**Tellurium vacancies: defect formation energy and maximum shift of a host atom**

The table lists the defect formation energy and maximum shift of a host atom of 9 tellurium vacancies, as calculated with r2SCAN in the unnamed code.

```
crystal      crystal structure                                                defect  defect formation energy (eV)  max. shift of a host atom (Å)
Zn3TeO6                     R3                          Te vacancy, cell of 39 atoms                         12.00                          0.423
MgZn2Te3                    Cm            Te vacancy (site 1 of 6), cell of 35 atoms                          3.49                          1.281
AlCd2AgTe4                Pmm2  Te vacancy (next to 2 Al and 2 Cd), cell of 31 atoms                          3.49                          0.967
Pb8Te4Se3S                C2/m            Te vacancy (site 1 of 2), cell of 31 atoms                          2.44                          0.175
Mg3Cd3Te2S4                 Pm            Te vacancy (site 1 of 2), cell of 47 atoms                          2.27                          0.773
ReMoTe2S2                 Imm2  Te vacancy (next to 1 Mo and 2 Re), cell of 23 atoms                          2.13                          0.112
MoTeSe                       –     Te vacancy (site 2 of 2), sheet, cell of 35 atoms                          1.66                          0.181
CdHgTeS                  P-4m2           Te vacancy (next to 4 Hg), cell of 31 atoms                          1.15                          2.837
Ag3BiTe4                  C2/m  Te vacancy (next to 4 Ag and 2 Bi), cell of 23 atoms                          0.95                          0.259
```

The values in the table give no indication of a clear link between the maximum shift of a host atom and the defect formation energy. Of all entries, the maximum shift of a host atom is largest for the Te vacancy in CdHgTeS (2.837 Å) and smallest for the Te vacancy in ReMoTe2S2 (0.112 Å). Averaged over the 3 crystals that contain cadmium, the maximum shift of a host atom is 1.526 Å. For the other crystals the average is 0.405 Å. All defects are neutral. Their energies are given for atoms exchanged with the pure elements.